### Crystals of three elements and their calculated volume per atom, transverse speed of sound, Poisson's ratio and longitudinal speed of sound

SevenNet 0.13.0 calculations at the SevenNet-l3i5+D3(BJ) level were carried out for 9 crystals of three elements, and the resulting volume per atom, transverse speed of sound, Poisson's ratio and longitudinal speed of sound are tabulated below.

<table>
<tr><th>crystal</th><th>structure</th><th>volume per atom (Å³)</th><th>transverse speed of sound (km/s)</th><th>Poisson's ratio</th><th>longitudinal speed of sound (km/s)</th></tr>
<tr><td>Si11GeN16</td><td>P1</td><td>10.624</td><td>6.06</td><td>0.261</td><td>10.66</td></tr>
<tr><td>Zr4HfO10</td><td>I4/mmm</td><td>11.105</td><td>3.66</td><td>0.327</td><td>7.22</td></tr>
<tr><td>MgZn5O6</td><td>R3</td><td>12.112</td><td>2.72</td><td>0.370</td><td>6.00</td></tr>
<tr><td>ZrHfO4</td><td>Cmmm</td><td>12.855</td><td>3.54</td><td>0.313</td><td>6.78</td></tr>
<tr><td>HfRhBi</td><td>half-Heusler</td><td>21.494</td><td>1.67</td><td>0.388</td><td>3.90</td></tr>
<tr><td>Al2GaBi3</td><td>Imm2</td><td>32.415</td><td>1.20</td><td>0.395</td><td>2.88</td></tr>
<tr><td>TiSiO4</td><td>F-43m</td><td>20.836</td><td>3.56</td><td>0.397</td><td>8.61</td></tr>
<tr><td>MgSiO3</td><td>R3c</td><td>8.430</td><td>5.61</td><td>0.265</td><td>9.93</td></tr>
<tr><td>LiCdN</td><td>P2_1/c</td><td>13.414</td><td>1.97</td><td>0.339</td><td>4.00</td></tr>
</table>

The highest longitudinal speed of sound in the table is found for Si11GeN16 (10.66 km/s), the lowest for Al2GaBi3 (2.88 km/s). Where the transverse speed of sound is higher, the longitudinal speed of sound is, as a rule, higher too.

An exception is formed by Zr4HfO10 and TiSiO4: the transverse speed of sound of Zr4HfO10 (3.66 km/s) is higher than that of TiSiO4 (3.56 km/s), yet its longitudinal speed of sound (7.22 km/s) is lower than that of TiSiO4 (8.61 km/s). The 3 crystals that contain silicon have a mean longitudinal speed of sound of 9.73 km/s, the others one of 5.13 km/s.